In the following table, 13 crystals of two elements are compared by their Fermi velocity and maximum atomic spin moment, as calculated with r2SCAN+rVV10 in VASP 6.6.1. The geometries come from an earlier relaxation with PBEsol. The mean atomic mass is not a calculated result but follows directly from the chemical formula.

| crystal | structure | mean Fermi velocity (×10⁵ m/s) | max. spin moment of an atom (μB) | mean atomic mass (u) |
|---|---|---|---|---|
| GdC2 | I4/mmm | 8.681 | 6.8 | 60.42 |
| Fe3Rh | Fm-3m | 5.719 | 3.0 | 67.61 |
| CoAg | WC type | 5.698 | 2.0 | 83.40 |
| CoCu | Cmmm | 4.530 | 1.9 | 61.24 |
| FePd | R-3m | 4.190 | 3.1 | 81.13 |
| CoRu | R-3m | 4.095 | 1.8 | 80.00 |
| MgTi | P4/mmm | 3.818 | 0.9 | 36.09 |
| CoNi | R-3m | 3.746 | 1.9 | 58.81 |
| Co2Rh | CdI2 type | 3.663 | 2.0 | 73.59 |
| FePd | NiAs type | 3.615 | 3.1 | 81.13 |
| Fe3Pd | Cu3Au type | 3.046 | 3.0 | 68.49 |
| MnCo3 | P4/mmm | 2.909 | 3.3 | 57.93 |
| Ni2Au | Immm | 2.830 | 0.7 | 104.79 |

Values of the maximum atomic spin moment extend from 6.8 μB in the case of GdC2 to 0.7 μB in the case of Ni2Au. For the crystals listed, the maximum atomic spin moment varies without any clear dependence on the Fermi velocity.